For 8 selenium-doped crystals, the distance to the site's neighbours and gap between filled and empty levels were computed with the unnamed plane-wave code using r2SCAN. The values are collected in the table below.

| crystal | crystal structure | defect | mean distance to neighbours (Å) | gap between filled and empty levels (eV) |
|---|---|---|---|---|
| CaSiO3 | cubic perovskite | Se-doped, cell of 40 atoms | 2.18 | 3.1 |
| GaInO3 | P6_3/mmc | Se-doped, cell of 30 atoms | 2.46 | 1.5 |
| CdCu2SiTe4 | I-42m | Se-doped, cell of 32 atoms | 2.49 | 0.7 |
| Si | Cmcm | Se-doped, cell of 36 atoms | 2.54 | 0.0 |
| Ga4Sb2AsP | Pm | Se-doped, cell of 32 atoms | 2.59 | 0.0 |
| GaP | zinc blende | Se-doped, cell of 32 atoms | 2.60 | 0.4 |
| Hf3TiTe8 | – | Se-doped, sheet, cell of 36 atoms | 2.66 | 0.0 |
| In3SbAs2 | Pm | Se-doped, cell of 24 atoms | 2.78 | 0.0 |

A larger gap between filled and empty levels generally goes along with a smaller distance to the site's neighbours in this table. Counter to this trend, the gap between filled and empty levels of Se-doped GaP (0.4 eV) is larger than that of Se-doped Si (0.0 eV), and yet the distance to the site's neighbours of Se-doped GaP (2.60 Å) is larger than that of Se-doped Si (2.54 Å). Within this set, Se-doped In3SbAs2 shows the largest distance to the site's neighbours and Se-doped CaSiO3 the smallest.